Table of surface energy and mean nearest-neighbour distance: films with (111) faces

Below are surface energy and mean nearest-neighbour distance for 9 films with (111) faces. The values come from PET-MAD-S 1.6 calculations run in UPET 0.3.1.

```
crystal,crystal structure,film,surface energy (J/m²),mean nearest-neighbour distance (Å)
Mo(111),bcc,4.5 Å,3.257,2.448
Fe(111),fcc,11.8 Å,2.871,2.334
LuGa3(111),Cu3Au type,9.6 Å,1.105,2.863
Au(111),bcc,7.5 Å,1.044,2.757
LuIn3(111),Cu3Au type,5.2 Å,0.840,3.064
CdF2(111),fluorite,15.8 Å,0.510,2.326
CaF2(111),fluorite,18.8 Å,0.503,2.347
BaF2(111),fluorite,14.4 Å,0.371,2.652
Cs2TeCl6(111),Fm-3m,6.2 Å,0.090,2.794
```

The surface energy ranges from 0.090 J/m² for Cs2TeCl6(111) to 3.257 J/m² for Mo(111). No clear link between surface energy and mean nearest-neighbour distance appears here. Split the table into the 3 crystals that contain fluorine and the rest. The mean surface energy is 0.461 J/m² in the first group and 1.534 J/m² in the second.